## Longitudinal speed of sound and density computed for crystals that contain germanium

This table contains calculated values of longitudinal speed of sound and density for 10 crystals that contain germanium. The calculations used PBEsol and were carried out in VASP 6.6.1.

```
crystal,longitudinal speed of sound (km/s),density (g/cm³)
Li2Ga2SiGe (P-4m2),5.3,4.173
Mg3Si2GeP3N3 (P31m),7.1,2.907
SiGe2SnO8 (Cmmm),8.2,6.010
Ba3Al3SiGe2H3 (R3),4.8,4.511
CsNaGeF6 (F-43m),3.5,3.726
HfSiGe4N8 (R3m),7.5,7.041
GeSe (rock salt),4.8,5.855
Si7GeSn2 (Imm2),6.1,3.689
ZnBeGe2As2P2 (C2),5.7,4.550
Ba3GeO (Pm-3m),3.7,5.575
```

From these data, no systematic connection between density and longitudinal speed of sound can be stated.